The table lists density of states near the Fermi level, work function and surface energy for 11 films with (110) faces, calculated with PBEsol in VASP.

\begin{tabular}{lrrrrr}
\hline
crystal & crystal structure & film & DOS within 0.2 eV of the Fermi level (states/eV per atom) & work function (eV) & surface energy (J/m²) \\
\hline
TaAlRu2(110) & P4/mmm & 8.7 Å & 0.6 & 4.746 & 2.671 \\
PtRh(110) & P4/mmm & 11.6 Å & 1.8 & 5.508 & 2.522 \\
Pt(110) & fcc & 4.2 Å & 2.6 & 5.442 & 2.413 \\
MoN(110) & I4/mmm & 8.0 Å & 0.5 & 3.827 & 1.972 \\
Zr2ZnPt(110) & P4mm & 7.1 Å & 0.8 & 4.090 & 1.625 \\
LuAuSn(110) & half-Heusler & 7.0 Å & 0.9 & 4.210 & 1.398 \\
LaMg3(110) & Fm-3m & 10.5 Å & 0.7 & 3.579 & 0.917 \\
Cu2AuSn3(110) & C2/m & 8.2 Å & 0.5 & 4.444 & 0.916 \\
LaC2(110) & I4/mmm & 16.5 Å & 0.3 & 2.488 & 0.645 \\
SrZn2Ag(110) & P4/mmm & 7.3 Å & 0.6 & 3.130 & 0.475 \\
LiMgSb(110) & half-Heusler & 15.6 Å & 0.1 & 2.824 & 0.407 \\
\hline
\end{tabular}

The density of states near the Fermi level ranges from 0.1 states/eV per atom for LiMgSb(110) to 2.6 states/eV per atom for Pt(110). The data show a tendency for work function to increase with density of states near the Fermi level: entries with a higher density of states near the Fermi level mostly have a larger work function. The tendency does not hold for LaMg3(110) compared with Cu2AuSn3(110). With density of states near the Fermi level values of 0.7 states/eV per atom and 0.5 states/eV per atom, their work functions are 3.579 eV and 4.444 eV, so the work function of LaMg3(110) is smaller.